Calculated ionisation energy, band gap and electron affinity for films with (11-20) faces

Using VASP at the r2SCAN+D3(BJ) level, we have calculated the ionisation energy, band gap and electron affinity of 17 films with (11-20) faces, and the table below sets them side by side. The starting point for these calculations was a set of structures already relaxed with PBE.

| crystal | crystal structure | film | ionisation energy (eV) | band gap (eV) | electron affinity (eV) |
|---|---|---|---|---|---|
| Li3As(11-20) | P6/mmm | 9.0 Å | 4.18 | 1.442 | 2.73 |
| Al2TeC(11-20) | R3m | 11.0 Å | 4.73 | 0.878 | 3.85 |
| AlGa4Sb5(11-20) | R3m | 8.8 Å | 4.82 | 0.829 | 3.99 |
| Al2CS(11-20) | R3m | 10.4 Å | 4.90 | 1.230 | 3.67 |
| In2AsP(11-20) | R3m | 8.6 Å | 5.32 | 1.302 | 4.02 |
| In2PN(11-20) | P3m1 | 7.8 Å | 5.45 | 0.842 | 4.61 |
| AlInSbP(11-20) | P3m1 | 4.3 Å | 5.50 | 1.779 | 3.72 |
| AlBSbAs(11-20) | R3m | 3.9 Å | 5.51 | 1.541 | 3.97 |
| MgO(11-20) | P6_3/mmc | 8.8 Å | 5.54 | 3.596 | 1.94 |
| AlIn2AsP2(11-20) | P3m1 | 8.3 Å | 5.57 | 1.703 | 3.87 |
| Al4SbAsP2(11-20) | R3m | 4.1 Å | 5.88 | 2.223 | 3.66 |
| HgCdSe2(11-20) | – | 9 Å, Se at the surface | 5.93 | 1.349 | 4.58 |
| MgCd4Se5(11-20) | R3m | 6.5 Å | 5.99 | 2.035 | 3.95 |
| Al2Ga3P5(11-20) | R3m | 3.9 Å | 6.02 | 2.337 | 3.68 |
| Mg2SeS(11-20) | P3m1 | 6.2 Å | 6.38 | 3.549 | 2.83 |
| CdS(11-20) | NiAs type | 11.5 Å | 6.44 | 1.828 | 4.61 |
| Li4BrCl3(11-20) | R-3m | 9.3 Å | 6.67 | 5.337 | 1.33 |

Of the crystals in the table, Li4BrCl3(11-20) has the largest band gap, 5.337 eV, and AlGa4Sb5(11-20) the smallest, 0.829 eV. We can see a general tendency here: where the ionisation energy is higher, the band gap is mostly larger as well.

The tendency does not hold for In2PN(11-20) and Li3As(11-20). With a higher ionisation energy (5.45 eV against 4.18 eV), In2PN(11-20) still has a smaller band gap (0.842 eV against 1.442 eV). A similar ionisation energy does not guarantee a similar band gap. For AlInSbP(11-20) and MgO(11-20) the ionisation energy is 5.50 eV and 5.54 eV, but the band gap is 1.779 eV and 3.596 eV. The 3 crystals that contain magnesium have a mean band gap of 3.060 eV, while the remaining ones average 1.759 eV.